We report density of states near the Fermi level and defect formation energy of 8 point defects in crystals that contain arsenic, all computed with PBEsol using VASP.

| crystal | crystal structure | defect | DOS within 0.4 eV of the Fermi level (states/eV per atom) | defect formation energy (eV) |
|---|---|---|---|---|
| RbCd4As3 | R-3m | Cd-on-As antisite (8-fold site), cell of 32 atoms | 0.142 | 0.8 |
| Ag3As | P6_3cm | Ag vacancy (site 3 of 4), cell of 23 atoms | 0.235 | 0.2 |
| HfNi4As2 | P4_2/mnm | Ni-on-Hf antisite, cell of 28 atoms | 0.696 | 2.5 |
| Cu3AsS4 | P-43m | K interstitial, cell of 33 atoms | 0.386 | 1.2 |
| BaRh2As2 | I4/mmm | Ba vacancy, cell of 24 atoms | 0.556 | 2.5 |
| NbMoAs2 | P-3m1 | As-on-Nb antisite (site 1 of 2), cell of 32 atoms | 0.466 | 3.3 |
| AlGaAsN | P3m1 | Ga vacancy (4-fold site), cell of 31 atoms | 0.136 | −0.1 |
| AlB2As2P | P3m1 | B-on-Al antisite (site 2 of 2), cell of 48 atoms | 0.099 | 0.3 |

Extremes of defect formation energy: the As-on-Nb antisite in NbMoAs2 at 3.3 eV and the Ga vacancy in AlGaAsN at −0.1 eV. Where the defect formation energy is higher, the density of states near the Fermi level is usually higher too. An exception is the As-on-Nb antisite in NbMoAs2: its defect formation energy is higher than that of the Ni-on-Hf antisite in HfNi4As2 (3.3 eV against 2.5 eV), yet its density of states near the Fermi level is lower (0.466 states/eV per atom against 0.696 states/eV per atom). All defects are neutral. Their energies are for atom exchange with the pure elements.